For 17 single layers we calculated the band gap and in-plane Young's modulus with LDA in SIESTA 5.4.2. The values are set out in the following table.

```
crystal   band gap (eV)  in-plane Young's modulus (N/m)
TiTe2              0.00                            44.9
TaSe2              0.00                            93.0
Sb2Te2Se           0.86                            62.0
C                  0.00                           337.7
ZnH2O2             2.70                            49.5
CdH2O2             2.37                            37.1
SnS2               1.39                            72.7
IrO2               0.00                           144.2
PbClF              3.28                            56.2
WS2                2.04                           151.8
LiBrO4             3.07                            17.0
Si                 0.00                            70.1
InS                2.07                            57.9
AgF                0.00                            16.0
GaInTe2            1.45                            52.7
Tl2S               1.19                            14.4
RuO2               0.00                            39.0
```

No clear trend links band gap with in-plane Young's modulus across these crystals. Of the crystals listed, C has the highest in-plane Young's modulus (337.7 N/m) and Tl2S the lowest (14.4 N/m).